**Shortest interatomic distances of crystals that contain ruthenium**

We calculated the shortest interatomic distances of 12 crystals that contain ruthenium with PBEsol, using the unnamed plane-wave code. The results are summarized in the table. Unlike the other columns, the mean atomic mass is taken from the formula, not calculated.

```
crystal	structure	shortest distance (Å)	mean atomic mass (u)
NbRu	CsCl type	2.72	97.0
NbRu	P2/m	2.67	97.0
In3Ru	P4_2/mnm	2.65	111.4
Al2Ru	Fddd	2.57	51.7
ZrRuP	P-62m	2.45	74.4
MoRuP	Pnma	2.29	76.0
Ru2AlC	P6_3/mmc	2.09	60.3
SrRuO3	Imma	1.98	47.3
SrRuO3	cubic perovskite	1.95	47.3
Sr3Ru2O7	I4/mmm	1.92	48.1
Ca2RuO4	Cmce	1.91	35.0
RuB2	Pmmn	1.81	40.9
```

Crystals with a larger shortest interatomic distance tend to have a higher mean atomic mass as well. Compare Al2Ru with MoRuP: the shortest interatomic distance is 2.57 Å for Al2Ru and 2.29 Å for MoRuP, so Al2Ru has the larger shortest interatomic distance. Its mean atomic mass, however, is lower, 51.7 u against 76.0 u. The mean shortest interatomic distance is 1.94 Å among the 4 crystals that contain oxygen and 2.41 Å among those that do not. The largest shortest interatomic distance in the table belongs to NbRu (CsCl type), at 2.72 Å, and the smallest to RuB2, at 1.81 Å.